The density, maximum zone-centre phonon frequency without LO shift and longitudinal speed of sound of 11 crystals of four elements have been calculated with PET-OMat-S, using UPET. The results are collected in the following table.

```
crystal,structure,density (g/cm³),"max. phonon at Γ, no LO shift (cm⁻¹)",longitudinal speed of sound (km/s)
TiCoRuW,P4mm,11.602,269.9,5.2
Zn2AuPtGe2,R3m,9.848,166.1,3.3
CoNi2IrSi4,Pm,7.816,438.8,5.9
SrCoGe2O6,C2/c,4.932,770.7,5.6
FeNi4Pd2Pt,P4mm,11.363,255.7,4.9
CuAuSnBi,P3m1,10.651,186.9,2.9
TiMoHN,R3m,7.058,944.4,7.6
Ti4MoAs4C,P3m1,6.414,525.6,5.8
AlIn7Sb2N6,Pm,5.971,660.1,3.5
NbAlSe2O2,Cmmm,5.389,581.4,5.7
AlNiPdBi,Pmn2_1,9.542,278.4,3.9
```

Where the longitudinal speed of sound is higher, the maximum zone-centre phonon frequency without LO shift is mostly higher too. One exception is given by TiCoRuW, whose longitudinal speed of sound (5.2 km/s) is higher than that of AlIn7Sb2N6 (3.5 km/s) while its maximum zone-centre phonon frequency without LO shift (269.9 cm⁻¹) is lower than that of AlIn7Sb2N6 (660.1 cm⁻¹). CoNi2IrSi4 and SrCoGe2O6 also depart from the tendency. Although a higher longitudinal speed of sound is obtained for CoNi2IrSi4 (5.9 km/s, compared with 5.6 km/s for SrCoGe2O6), its maximum zone-centre phonon frequency without LO shift of 438.8 cm⁻¹ is lower than the 770.7 cm⁻¹ found for SrCoGe2O6. The longitudinal speed of sound ranges from 2.9 km/s for CuAuSnBi to 7.6 km/s for TiMoHN. Averaged over the 3 crystals that contain titanium, the longitudinal speed of sound is 6.2 km/s, while the remaining crystals average 4.5 km/s.